### Table of volume per atom and minimum direct gap for crystals of space group P4/mmm

Below are 12 crystals of space group P4/mmm. For each, the volume per atom and minimum direct gap were calculated with revTPSS, using VASP 6.6.1.

| crystal | volume per atom (Å³) | minimum direct gap (eV) |
|---|---|---|
| Ca2ZrTiO6 | 12.9 | 2.088 |
| Sr3Zr2HfO9 | 14.3 | 3.803 |
| LaBi2ClO4 | 17.7 | 1.559 |
| YBi2ClO4 | 16.6 | 1.592 |
| KLaHf2O6 | 13.8 | 3.737 |
| KLaSn2O6 | 13.7 | 1.983 |
| HfSn3O6 | 13.7 | 1.771 |
| BaHfAl2O6 | 10.4 | 2.551 |
| HfSnPb2O6 | 13.8 | 2.498 |
| Li2ClF | 12.9 | 6.754 |
| KLaZr2O6 | 14.2 | 3.323 |
| Mg2ZrTiO6 | 12.6 | 1.041 |

At the top of the range lies LaBi2ClO4, with a volume per atom of 17.7 Å³. At the bottom lies BaHfAl2O6, with 10.4 Å³. No clear connection between the minimum direct gap and the volume per atom can be seen here. We may divide the table into two groups. The 3 crystals that contain chlorine have a mean volume per atom of 15.7 Å³. The others have one of 13.3 Å³.